Crystals of three elements compared by volume per atom and density

The volume per atom and density of 15 crystals of three elements were calculated with r2SCAN, using VASP, and are collected in the table. The mean atomic mass is not a calculated result. It follows from the formula.

| crystal | structure | volume per atom (Å³) | mean atomic mass (u) | density (g/cm³) |
|---|---|---|---|---|
| Li3NbO4 | I-43m | 9.213 | 22.22 | 4.00 |
| AlRe2B2 | Cmmm | 10.603 | 84.20 | 13.19 |
| ScGaO3 | R3c | 10.685 | 32.54 | 5.06 |
| ScGa3N4 | P-43m | 12.191 | 38.77 | 5.28 |
| HfMoN | I-4m2 | 13.350 | 96.15 | 11.96 |
| La4PtO8 | Cmmm | 14.486 | 67.59 | 7.75 |
| WTeO6 | P2/m | 14.614 | 50.93 | 5.79 |
| MnRhAs | P-62m | 15.060 | 77.59 | 8.56 |
| Be2CdGe2 | P4/nmm | 15.597 | 55.14 | 5.87 |
| ScNiPt4 | Cmmm | 16.418 | 147.33 | 14.90 |
| SrPd2P2 | I4/mmm | 17.652 | 72.48 | 6.82 |
| Al5AsP4 | I-4 | 20.930 | 33.37 | 2.65 |
| Ti2SnO6 | C222 | 20.933 | 34.49 | 2.74 |
| Al5GaSb6 | Cm | 29.441 | 77.93 | 4.40 |
| KPbBi | Imma | 35.926 | 151.76 | 7.01 |

- Crystals with a higher mean atomic mass mostly have a higher density as well.
- Al5GaSb6 and Be2CdGe2 go against this: Al5GaSb6 has the higher mean atomic mass (77.93 u against 55.14 u), yet its density is lower (4.40 g/cm³ against 5.87 g/cm³).
- Although the atoms of Al5GaSb6 are heavier, it is the less dense of the two because they take up more room: 29.441 Å³ per atom against 15.597 Å³ for Be2CdGe2.
- The highest density belongs to ScNiPt4 (14.90 g/cm³) and the lowest to Al5AsP4 (2.65 g/cm³).